### Crystals that contain manganese: band gap and maximum atomic spin moment

The following table gives the band gap and maximum atomic spin moment of 15 crystals that contain manganese. The values are results of HSE06 calculations carried out in VASP 6.6.1. No relaxation was performed at this stage. The structures had already been relaxed with PBEsol. The mean atomic mass is fixed by the composition and is not an outcome of the calculations.

| crystal | structure | mean atomic mass (u) | band gap (eV) | max. spin moment of an atom (μB) |
|---|---|---|---|---|
| SrMnBi2 | P4/nmm | 140.13 | 0.0 | 4.30 |
| MgMnTe2 | P-4m2 | 83.61 | 2.4 | 4.48 |
| MnIn2AgSe3S | Cm | 82.68 | 0.0 | 4.36 |
| MnRu3Ge4 | R3 | 81.08 | 0.0 | 3.87 |
| Ba2MnCu2Se2O2 | I4/mmm | 71.85 | 0.0 | 4.46 |
| MnTeS | Pca2_1 | 71.53 | 0.0 | 1.20 |
| MnAl4HgSe8 | F-43m | 71.09 | 1.8 | 4.45 |
| MnIn2AgSeS3 | Cm | 70.95 | 0.0 | 4.34 |
| MgMnCd2S4 | Pm | 54.04 | 2.5 | 4.46 |
| LaEuMn2O6 | P4/mmm | 49.67 | 0.0 | 6.46 |
| Ba2TiMnO6 | Fm-3m | 47.35 | 2.1 | 2.90 |
| CaMnAsF | P4/nmm | 47.23 | 1.5 | 4.04 |
| SrMnO3 | I4/mcm | 38.11 | 1.8 | 2.82 |
| Sr2TiMnO6 | Fm-3m | 37.40 | 2.5 | 2.84 |
| Na2MnF4 | I4/mmm | 25.27 | 3.8 | 4.59 |

No clear relation between the maximum atomic spin moment and the band gap appears in this table.